### Crystals of two elements compared by band gaps

For 9 crystals of two elements, the band gaps were computed at the LDA level with the unnamed code. The table gives the results. No calculation was needed for the mean atomic mass, which follows from the formula.

| crystal | band gap (eV) | mean atomic mass (u) |
|---|---|---|
| SnSe (Cmmm) | 0.00 | 99 |
| YB6 (Pm-3m) | 0.00 | 22 |
| In3Sb (Cu3Au type) | 0.00 | 117 |
| TiAl2 (Cmmm) | 0.00 | 34 |
| Cs2O (R-3m) | 1.30 | 94 |
| HgO (P3_121) | 1.35 | 108 |
| NbBr5 (Pnma) | 1.36 | 82 |
| TlF (Pbcm) | 2.83 | 112 |
| HfO2 (Pbca) | 4.23 | 70 |

Among the 3 crystals that contain oxygen, the band gap averages 2.29 eV. Outside this group the average is 0.70 eV. Across the table, the band gap and the mean atomic mass vary without a clear connection.